Listed below are 11 films that contain phosphorus together with their band gap and mean nearest-neighbour distance. Each value comes from a calculation with r2SCAN+rVV10 in the unnamed plane-wave code.

| crystal | crystal structure | film | band gap (eV) | mean nearest-neighbour distance (Å) |
|---|---|---|---|---|
| BP(110) | zinc blende | 11.3 Å | 0.46 | 1.93 |
| Al2PN(11-20) | P3m1 | 8.7 Å | 1.50 | 1.97 |
| Al3GaP2N2(11-20) | P3m1 | 8.7 Å | 1.34 | 2.03 |
| HgP4(010) | P2_1/c | 7.8 Å | 0.61 | 2.26 |
| Ta2BP(11-20) | R-3m | 6.7 Å | 0.00 | 2.27 |
| YP5(001) | P2_1/m | 15.5 Å | 0.00 | 2.29 |
| AlP(10-10) | wurtzite | 13.4 Å | 2.05 | 2.33 |
| Ga3As2P(100) | I-4m2 | 8.0 Å | 1.27 | 2.38 |
| ScAl2GaP4(110) | P4/mmm | 12.9 Å | 0.00 | 2.49 |
| Ca4P2O(100) | I4/mmm | 9.0 Å | 1.02 | 2.52 |
| In3SbAsP(100) | Imm2 | 8.7 Å | 0.91 | 2.61 |

Knowing the band gap of a crystal in this table says little about its mean nearest-neighbour distance. At the upper end of the mean nearest-neighbour distance values is In3SbAsP(100), with 2.61 Å. At the lower end is BP(110), with 1.93 Å.